The following table gives change in volume per atom and maximum gap near the Fermi level for 16 point defects in crystals that contain hafnium. These are calculated values, obtained with the unnamed plane-wave code at the PBEsol level.

```
crystal      crystal structure                      defect  change in volume (%)  max. gap near the Fermi level (eV)
ZrHfSi2O8                   Cm                     12.5% V                  1.31                                 2.0
HfO2                      Pbca   N-doped, cell of 48 atoms                  0.29                                 3.4
HfTi3O8                     Cm  Nb-doped, cell of 36 atoms                  1.00                                 2.4
HfTi2Pt4Sb4              I-42m  Zr-doped, cell of 44 atoms                  0.68                                 0.8
HfSn3O8                   C222  Si-doped, cell of 48 atoms                 −2.47                                 2.1
Zr3HfO8                  I-42m  Nb-doped, cell of 48 atoms                 −0.36                                 3.5
ZrHfTi2O8                 Cmm2                     12.5% V                 −0.35                                 1.5
ZrHfGe2O8                  I-4  Ga-doped, cell of 24 atoms                  0.84                                 4.0
ZrHfTiGeO8                 I-4  Nb-doped, cell of 48 atoms                 −0.48                                 3.0
Hf3SiO8                   Immm  Sb-doped, cell of 48 atoms                  2.86                                 1.6
ThHf2O6                  P-31m                     2.78% N                  0.32                                 3.2
Hf3N2O3                   Cmcm                     12.5% C                  0.55                                 2.5
SrHfTiPbO6                Pmm2                     4.17% F                  0.72                                 2.7
HfSiC2                    P3m1   N-doped, cell of 36 atoms                 −0.34                                 0.9
ZrHf2N4                    R3m                     12.5% O                 −0.37                                 0.8
Sr2HfTiO6                 I4/m  Bi-doped, cell of 40 atoms                  1.74                                 1.1
```

For change in volume per atom, the extremes are Sb-doped Hf3SiO8 at 2.86 % and Si-doped HfSn3O8 at −2.47 %, the former being the largest and the latter the smallest in the table. Comparing maximum gap near the Fermi level with change in volume per atom across the table shows no obvious pattern.